Listed are 16 films with (001) faces with their density of states near the Fermi level, mean nearest-neighbour distance and surface energy, as calculated by PBEsol in VASP.

| crystal | crystal structure | film | DOS within 0.2 eV of the Fermi level (states/eV per atom) | mean nearest-neighbour distance (Å) | surface energy (J/m²) |
|---|---|---|---|---|---|
| LaSb(001) | rock salt | 16.1 Å | 0.12 | 3.1913 | 0.579 |
| LaBi(001) | rock salt | 19.7 Å | 0.13 | 3.2448 | 0.541 |
| Zr2TaC3(001) | I4/mmm | 13.8 Å | 0.19 | 2.2098 | 1.708 |
| HfN(001) | rock salt | 18.0 Å | 0.29 | 2.2126 | 1.705 |
| YSe(001) | rock salt | 8.5 Å | 0.40 | 2.7590 | 0.519 |
| HfSi2(001) | Cmcm | 5.5 Å | 0.44 | 2.5246 | 1.873 |
| GaP(001) | rock salt | 7.6 Å | 0.54 | 2.5122 | 0.582 |
| TiIrSi2(001) | P2_1/m | 18.1 Å | 0.56 | 2.4136 | 2.103 |
| TiNiSi2(001) | Pmmn | 4.8 Å | 0.58 | 2.3542 | 1.262 |
| FeB(001) | Pnma | 9.9 Å | 0.69 | 1.9136 | 3.350 |
| TiAl2(001) | Cmcm | 5.6 Å | 0.78 | 2.7100 | 1.855 |
| Fe2C(001) | Pnnm | 7.0 Å | 0.88 | 1.8693 | 2.974 |
| TiPt(001) | Pmma | 9.6 Å | 1.11 | 2.6808 | 1.995 |
| ZrNb(001) | P2_1/m | 5.7 Å | 1.67 | 2.7300 | 1.878 |
| Ni(001) | fcc | 12.1 Å | 1.69 | 2.4238 | 2.624 |
| Pt(001) | fcc | 7.8 Å | 1.73 | 2.7281 | 2.197 |

On the whole, the surface energy is higher where the density of states near the Fermi level is higher, although the tendency is not strict. One departure from this is found for ZrNb(001) compared with FeB(001). The density of states near the Fermi level is higher for ZrNb(001) (1.67 states/eV per atom against 0.69 states/eV per atom), but the surface energy is lower (1.878 J/m² against 3.350 J/m²). At the ends of the range of the surface energy stand FeB(001) (3.350 J/m²) and YSe(001) (0.519 J/m²).